# Point defects in crystals that contain copper: maximum shift of a host atom and outward shift of the neighbours

For 12 point defects in crystals that contain copper, we calculated the maximum shift of a host atom and outward shift of the neighbours with PET-OMAD-S, using UPET 0.3.1, and collect the results here.

| crystal | crystal structure | defect | max. shift of a host atom (Å) | mean outward shift of neighbours (Å) |
|---|---|---|---|---|
| KCu4Se3 | P4/mmm | K vacancy, cell of 31 atoms | 0.03 | 0.009 |
| Al4CuRu | P4/mmm | Ru vacancy, cell of 23 atoms | 0.05 | -0.041 |
| Al5CuWMo | P4/mmm | Cu-on-Al antisite (next to 8 Al and 4 W), cell of 32 atoms | 0.06 | -0.018 |
| Al2CuRu | Amm2 | Ru vacancy (next to 8 Al, 1 Cu and 5 Ru), cell of 23 atoms | 0.07 | -0.013 |
| Cu7Ir | P4/mmm | Cu vacancy (site 1 of 4), cell of 31 atoms | 0.08 | -0.028 |
| Al3Cu | P4/mmm | Al-on-Cu antisite, cell of 32 atoms | 0.09 | 0.039 |
| Ga2Cu | P4/mmm | Ga vacancy, cell of 23 atoms | 0.17 | -0.084 |
| Cu4I3Cl | P-43m | Cu vacancy, cell of 31 atoms | 0.18 | -0.022 |
| CaCuO2 | P4/mmm | Ca-on-Cu antisite, cell of 32 atoms | 0.22 | 0.101 |
| ZrCuSi2 | P4/nmm | Zr-on-Cu antisite, cell of 32 atoms | 0.23 | 0.133 |
| Cu3AgAs4S4 | Pm | As vacancy (site 2 of 4), cell of 23 atoms | 0.56 | -0.127 |
| Cu4SbAs | P4mm | Cu vacancy (next to 2 As, 8 Cu and 2 Sb), cell of 23 atoms | 0.61 | -0.077 |

In this set, the outward shift of the neighbours is largest for the Zr-on-Cu antisite in ZrCuSi2 (0.133 Å) and smallest for the As vacancy in Cu3AgAs4S4 (-0.127 Å). In this table, outward shift of the neighbours and maximum shift of a host atom show no clear relation.